## Formation energy, mean nearest-neighbour distance and elastic constant C12 of crystals that contain bismuth

In this exercise we look at 10 crystals that contain bismuth. Their formation energy, mean nearest-neighbour distance and elastic constant C12 were calculated with SevenNet-l3i5+D3(BJ), using SevenNet, and are listed in the table.

```
crystal      structure  formation energy (eV/atom)  mean nearest-neighbour distance (Å)  C12 (GPa)
AgBiO2            P4mm                     -0.6398                               2.2847      94.68
NaBiO3            R-3c                     -1.1892                               2.1610      86.50
NaSn2BiO6       P4/mmm                     -1.5302                               2.1763      82.61
NaTi2BiO6         P4mm                     -2.4812                               1.9634      60.10
InBiTeSe2          R3m                     -0.3744                               2.8873      40.27
MnBi2Te2Se2       R-3m                     -0.3349                               2.9024      33.67
BiSbS3             R3m                     -0.4122                               2.7301      33.35
BiSbSe3            R3m                     -0.3419                               2.8675      30.27
Bi2TeSeS           R3m                     -0.3948                               2.9489      29.68
BiSbTe3            R3m                     -0.1948                               3.0635      24.04
```

At the top of the range of elastic constant C12 is AgBiO2 with 94.68 GPa. At the bottom is BiSbTe3 with 24.04 GPa. A higher elastic constant C12 mostly goes with a smaller mean nearest-neighbour distance in this table.

The tendency does not hold for AgBiO2 and NaTi2BiO6: AgBiO2 has the higher elastic constant C12, 94.68 GPa against 60.10 GPa, but a larger mean nearest-neighbour distance, 2.2847 Å against 1.9634 Å. The 4 crystals that contain oxygen have a mean elastic constant C12 of 80.97 GPa. For the others, the mean is 31.88 GPa.